Point defects in crystals that contain niobium: calculated gap between filled and empty levels, change in volume per atom, substitution energy and maximum atomic spin moment

This table gives the gap between filled and empty levels, change in volume per atom, substitution energy and maximum atomic spin moment of 6 point defects in crystals that contain niobium, as obtained from r2SCAN calculations carried out in the unnamed plane-wave code.

| crystal | crystal structure | defect | gap between filled and empty levels (eV) | change in volume (%) | substitution energy (eV) | max. spin moment of an atom (μB) |
|---|---|---|---|---|---|---|
| NbAlO4 | Pbcn | Zn-doped, cell of 48 atoms | 0.0 | 1.18 | 6.386 | 0.095 |
| Mg3Nb6O11 | P-3m1 | Ti-doped, cell of 40 atoms | 0.0 | -0.78 | -0.663 | 0.228 |
| K3NbO8 | I-42m | N-doped, cell of 24 atoms | 2.0 | 1.19 | 2.666 | 0.348 |
| LiNbO3 | R3c | La-doped, cell of 40 atoms | 0.8 | 4.30 | 4.563 | 0.573 |
| Na2TaNbO6 | R3 | N-doped, cell of 30 atoms | 0.4 | 0.78 | 5.305 | 0.606 |
| Nb2O5 | C2/c | Zr-doped, cell of 28 atoms | 0.6 | 2.32 | 0.612 | 0.636 |

In most cases, a larger change in volume per atom goes together with a larger gap between filled and empty levels. The trend does not hold for Zn-doped NbAlO4 and N-doped Na2TaNbO6. Although Zn-doped NbAlO4 has the larger change in volume per atom of the two (1.18 % against 0.78 %), its gap between filled and empty levels is smaller than that of N-doped Na2TaNbO6 (0.0 eV against 0.4 eV). Although the change in volume per atom of Zn-doped NbAlO4 (1.18 %) is close to that of N-doped K3NbO8 (1.19 %), the two differ clearly in gap between filled and empty levels, with 0.0 eV and 2.0 eV. The energies listed are for neutral defects, where atoms are exchanged with the pure elements.